RPBE calculations in VASP 6.6.1 give the ionisation energy, minimum direct gap and electron affinity shown below for 8 films that contain oxygen. These calculations use structures relaxed with PBE.

\begin{tabular}{lrrrrr}
\hline
crystal & crystal structure & film & ionisation energy (eV) & minimum direct gap (eV) & electron affinity (eV) \\
\hline
KSClO3(001) & – & 7 Å, S at the surface & 6.000 & 2.2 & 3.807 \\
SiGeO4(001) & P2/c & 4.7 Å & 7.732 & 3.6 & 4.114 \\
InCu3O2(0001) & R-3m & 9.8 Å & 4.305 & 0.2 & 4.116 \\
PbAs2O6(11-20) & P-31m & 7.5 Å & 7.157 & 2.9 & 4.223 \\
AlInO3(11-20) & R3c & 10.4 Å & 6.453 & 1.8 & 4.628 \\
ZnO(110) & zinc blende & 9.8 Å & 5.805 & 1.2 & 4.602 \\
LaCuSO(100) & P4/nmm & 8.0 Å & 3.852 & 1.8 & 2.151 \\
In2O3(0001) & – & 10 Å, In at the surface & 6.227 & 1.4 & 4.802 \\
\hline
\end{tabular}

Where the ionisation energy is higher, the minimum direct gap is usually larger too. One case against the tendency is ZnO(110) versus LaCuSO(100): ionisation energy 5.805 eV against 3.852 eV, but minimum direct gap 1.2 eV against 1.8 eV, so the minimum direct gap of ZnO(110) is smaller. The 3 crystals that contain indium have a mean minimum direct gap of 1.1 eV, the others one of 2.3 eV.